Using VASP at the LDA level, we computed the change in volume per atom and distance to the site's neighbours of 7 gallium-doped crystals. The table collects these results.

<table>
<tr><th>crystal</th><th>crystal structure</th><th>defect</th><th>change in volume (%)</th><th>mean distance to neighbours (Å)</th></tr>
<tr><td>Si3GeO8</td><td>C2/m</td><td>Ga-doped, cell of 36 atoms</td><td>2.278</td><td>1.9110</td></tr>
<tr><td>ScAlO3</td><td>R3c</td><td>Ga-doped, cell of 40 atoms</td><td>1.193</td><td>1.9680</td></tr>
<tr><td>Al2O3</td><td>R-3c</td><td>Ga-doped, cell of 40 atoms</td><td>0.815</td><td>1.9654</td></tr>
<tr><td>YSc2AlN4</td><td>P2/m</td><td>Ga-doped, cell of 32 atoms</td><td>0.588</td><td>2.2519</td></tr>
<tr><td>AlCuPt2</td><td>P4/mmm</td><td>Ga-doped, cell of 32 atoms</td><td>0.288</td><td>2.6741</td></tr>
<tr><td>TiAlRu2</td><td>Heusler</td><td>Ga-doped, cell of 32 atoms</td><td>0.013</td><td>2.5967</td></tr>
<tr><td>AgInTe2</td><td>P-4m2</td><td>Ga-doped, cell of 32 atoms</td><td>-1.224</td><td>2.6428</td></tr>
</table>

The distance to the site's neighbours ranges from 1.9110 Å for Ga-doped Si3GeO8 to 2.6741 Å for Ga-doped AlCuPt2. Crystals with a larger change in volume per atom mostly have a smaller distance to the site's neighbours, although this is a tendency rather than a strict rule. Ga-doped ScAlO3 and Ga-doped Al2O3 go against this. The change in volume per atom is larger for Ga-doped ScAlO3 (1.193 %) than for Ga-doped Al2O3 (0.815 %), whereas the distance to the site's neighbours of Ga-doped ScAlO3, 1.9680 Å, is larger than that of Ga-doped Al2O3, 1.9654 Å. Averaged over the 3 crystals that contain oxygen, the distance to the site's neighbours is 1.9481 Å. For the remaining crystals the average is 2.5414 Å.